**Poisson's ratio, volume per atom and transverse speed of sound of crystals of space group Cm that contain lead**

The Poisson's ratio, volume per atom and transverse speed of sound shown here for 13 crystals of space group Cm that contain lead are calculated values. UPET 0.3.1 was used, with PET-OMat-S as the method.

| crystal | Poisson's ratio | volume per atom (Å³) | transverse speed of sound (km/s) |
|---|---|---|---|
| MgZnPb2Te4 | 0.321 | 34.87 | 1.4 |
| Zn2HgPbTe4 | 0.332 | 34.17 | 1.2 |
| Ge6SnPbTe8 | 0.258 | 30.00 | 1.7 |
| Ge2PbTe2Se | 0.290 | 29.70 | 1.5 |
| SnPb5Se3S3 | 0.287 | 28.23 | 1.7 |
| Zn2Pb3Se2S3 | 0.334 | 28.15 | 1.4 |
| Si3Ge5Pb2 | 0.259 | 25.92 | 2.3 |
| MgPb4SeS4 | 0.271 | 25.85 | 2.0 |
| Zn4Pb4SeS7 | 0.334 | 25.01 | 1.7 |
| GePb3C2 | 0.281 | 23.32 | 1.9 |
| Si5Ge4PbC2 | 0.229 | 19.02 | 3.4 |
| Si3Ge2Pb3C4 | 0.332 | 18.09 | 2.0 |
| Si4GeSnPbC5 | 0.216 | 14.06 | 4.1 |

Crystals with a higher Poisson's ratio tend to have a lower transverse speed of sound. An exception is found for Zn4Pb4SeS7 and MgZnPb2Te4: the Poisson's ratio of Zn4Pb4SeS7 is higher (0.334 against 0.321), yet its transverse speed of sound is higher (1.7 km/s against 1.4 km/s). A mean Poisson's ratio of 0.330 is found for the 4 crystals that contain zinc, compared with 0.269 for the rest.